Data set on films with (010) faces that contain oxygen, with electron affinity and band gap

For 10 films with (010) faces that contain oxygen, electron affinity and band gap were calculated with PBE0@PBE in GPAW and are given in the table. Relaxation of the structures had been done with r2SCAN, ahead of the calculations listed here.

```
crystal         crystal structure    film  electron affinity (eV)  band gap (eV)
In2O3(010)                   Pbcn   5.5 Å                   5.238          2.711
SnSiO4(010)                  Cmmm   9.7 Å                   4.753          3.929
Ta2O5(010)                   Cmmm  13.0 Å                   3.710          3.504
Al2SiGeO7(010)                 Cm   7.8 Å                   3.544          5.552
Nb2O5(010)                   Pmmn  19.3 Å                   3.509          3.887
NaNO2(010)                   Imm2  10.8 Å                   3.239          4.716
LaTaO4(010)                  P2/c  11.3 Å                   1.537          6.742
Y2O3(010)                    Pccn  18.2 Å                   1.226          4.277
Li5AlO4(010)                 Pmmn   6.4 Å                   1.194          5.263
KClO3(010)                 P2_1/m  11.2 Å                   0.569          7.618
```

The electron affinity ranged from 0.569 eV for KClO3(010) to 5.238 eV for In2O3(010). Where the band gap was larger, the electron affinity was mostly smaller. Al2SiGeO7(010) and Y2O3(010) did not fit the tendency. Al2SiGeO7(010) had the larger band gap, 5.552 eV against 4.277 eV, and still the larger electron affinity, 3.544 eV against 1.226 eV. A further case was recorded for LaTaO4(010) and Li5AlO4(010). Of the two, LaTaO4(010) had the larger band gap, at 6.742 eV against 5.263 eV. Its electron affinity, however, was larger: 1.537 eV for LaTaO4(010) against 1.194 eV for Li5AlO4(010).